This table gives ionisation energy, surface energy and minimum direct gap for 10 films with (010) faces that contain arsenic. They were computed in CP2K 2026.2 at the LDA level.

| crystal | crystal structure | film | ionisation energy (eV) | surface energy (J/m²) | minimum direct gap (eV) |
|---|---|---|---|---|---|
| Al5SbAs2P2(010) | Imm2 | 4.0 Å | 5.1 | 0.762 | 1.3 |
| GaIn2As3(010) | Imm2 | 12.6 Å | 4.8 | 0.674 | 0.5 |
| Ga3As2P(010) | Imm2 | 17.8 Å | 5.0 | 0.818 | 1.1 |
| Al2GaAs2P(010) | Imm2 | 17.8 Å | 5.3 | 0.962 | 1.5 |
| AlIn3As4(010) | Cm | 10.5 Å | 5.1 | 0.689 | 0.9 |
| Ga3AsN2(010) | Cmc2_1 | 8.9 Å | 5.4 | 1.191 | 1.3 |
| CdAs(010) | Pbca | 7.8 Å | 4.7 | 0.621 | 0.7 |
| AlGa2As3(010) | Imm2 | 12.1 Å | 5.2 | 0.791 | 1.4 |
| Al2In2BAs5(010) | Cm | 7.9 Å | 5.2 | 0.696 | 0.9 |
| AlGa2In2As5(010) | Cm | 4.1 Å | 5.3 | 0.618 | 1.7 |

Of all entries, AlGa2In2As5(010) has the largest minimum direct gap (1.7 eV) and GaIn2As3(010) the smallest (0.5 eV). Crystals with a higher ionisation energy mostly have a larger minimum direct gap as well. Al2In2BAs5(010) and Al5SbAs2P2(010) go against this tendency. The ionisation energy of Al2In2BAs5(010) is higher (5.2 eV against 5.1 eV), yet its minimum direct gap is smaller: 0.9 eV against 1.3 eV.